Calculations with LAK in VASP gave the band gaps of 11 crystals with the half-Heusler structure, which are collected in this table. The calculations used structures previously relaxed with r2SCAN. The mean atomic mass was taken from the formula and was not calculated.

```
crystal,band gap (eV),mean atomic mass (u)
ZrCoSb,1.32,91
TiCoSb,1.31,76
TaFeSb,1.25,120
TiCoBi,1.11,105
HfNiSn,0.59,119
ScNiSb,0.46,75
NaAgO,0.00,49
AlCoAg,0.00,65
AlCoCu,0.00,50
InCuGe,0.00,84
AlCoRu,0.00,62
```

Crystals with a larger band gap mostly had a higher mean atomic mass as well. TiCoSb and HfNiSn went against this. With a band gap of 1.31 eV, TiCoSb exceeded HfNiSn, at 0.59 eV, yet the mean atomic mass of TiCoSb was 76 u and thus lower than the 119 u of HfNiSn. Averaged over the 4 crystals that contain antimony, the band gap was 1.08 eV. For the rest it was 0.24 eV.